**Crystals of space group Fmmm: volume per atom and density**

The volume per atom and density were calculated for 10 crystals of space group Fmmm. The method is PET-OMat-S. The program is UPET. The calculations do not give the mean atomic mass. The formula does.

| crystal | mean atomic mass (u) | volume per atom (Å³) | density (g/cm³) |
|---|---|---|---|
| K2PtF4 | 50 | 18.801 | 4.41 |
| NbFeB | 53 | 11.503 | 7.68 |
| MnFe2 | 56 | 11.231 | 8.21 |
| Cd3FeO4 | 57 | 15.653 | 6.06 |
| La3Ru8B6 | 76 | 14.155 | 8.90 |
| Hf3TiSi2Ge2 | 98 | 17.734 | 9.19 |
| AgMo4 | 98 | 16.143 | 10.12 |
| W2Mo3 | 131 | 15.948 | 13.65 |
| Ta2W3 | 183 | 16.912 | 17.94 |
| Re2W | 185 | 15.494 | 19.87 |

The volume per atom and the mean atomic mass show no clear relation in this table. Among the crystals, 3 contain iron. On average, their volume per atom is 12.796 Å³. The remaining crystals average 16.455 Å³. The largest value of the volume per atom is 18.801 Å³, for K2PtF4. The smallest is 11.231 Å³, for MnFe2.